### Table: Young's modulus and transverse speed of sound of crystals that contain indium

For 12 crystals that contain indium, we calculated the Young's modulus and transverse speed of sound with LDA, using CP2K. The results are collected in the following table.

```
crystal      structure  Young's modulus (GPa)  transverse speed of sound (km/s)
InS               Pnnm                   56.3                             2.029
In2CuAsSe2       I-4m2                   66.1                             2.065
Ga3InSb4         P-43m                   74.4                             2.261
InBSb2           P-4m2                   82.5                             2.276
GaInSbAs          Pmm2                   76.2                             2.287
In3As2P           Imm2                   77.2                             2.338
In6SbAsP4         C222                   76.7                             2.377
In3AsP2           Imm2                   82.9                             2.490
AlIn3SbAsP2         Cm                   80.5                             2.501
Al2InSb2As          Cm                   78.8                             2.529
Al2InAs3          Imm2                   95.0                             2.864
Ga3InP4          P-43m                  122.2                             3.308
```

Of all crystals here, InS comes out with the lowest transverse speed of sound, 2.029 km/s. At the other end is Ga3InP4, with 3.308 km/s. In most cases, the crystal with the higher Young's modulus also has the higher transverse speed of sound. An exception: InBSb2 has a Young's modulus of 82.5 GPa and In6SbAsP4 one of 76.7 GPa, so the Young's modulus of InBSb2 is higher. Even so, the transverse speed of sound of InBSb2 (2.276 km/s) is lower than that of In6SbAsP4 (2.377 km/s).